Calculated volume per atom and maximum atomic spin moment for 7 crystals of four elements follow. Method: PBE+U, program: VASP. Mean atomic mass is not a calculated result. It follows from the formula. These calculations do not show whether every one of these crystals can be made. Some exist only on paper.

<table>
<tr><th>crystal</th><th>structure</th><th>volume per atom (Å³)</th><th>max. spin moment of an atom (μB)</th><th>mean atomic mass (u)</th></tr>
<tr><td>Eu6Zn15Al8Si</td><td>Fm-3m</td><td>19.7</td><td>6.71</td><td>71</td></tr>
<tr><td>CsMnPtF5</td><td>Imma</td><td>18.3</td><td>4.66</td><td>60</td></tr>
<tr><td>FeAgGeO4</td><td>P6_222</td><td>16.9</td><td>4.25</td><td>43</td></tr>
<tr><td>NaCrAg2F6</td><td>P2_1/c</td><td>14.0</td><td>2.92</td><td>40</td></tr>
<tr><td>Ba2CrSO6</td><td>I4/mmm</td><td>12.7</td><td>3.71</td><td>45</td></tr>
<tr><td>V3CoAgO8</td><td>Cm</td><td>11.4</td><td>2.68</td><td>34</td></tr>
<tr><td>Mn5Co2SbO12</td><td>C2/m</td><td>10.4</td><td>4.00</td><td>35</td></tr>
</table>

Eu6Zn15Al8Si has the largest maximum atomic spin moment, 6.71 μB. V3CoAgO8 has the smallest, 2.68 μB. As a rule, the mean atomic mass is higher in crystals whose maximum atomic spin moment is larger. An exception: FeAgGeO4 has a larger maximum atomic spin moment than Ba2CrSO6 (4.25 μB, 3.71 μB), while its mean atomic mass of 43 u is lower than the 45 u of Ba2CrSO6. Averaged over the 3 crystals that contain silver, maximum atomic spin moment is 3.28 μB. Over the remaining crystals it is 4.77 μB.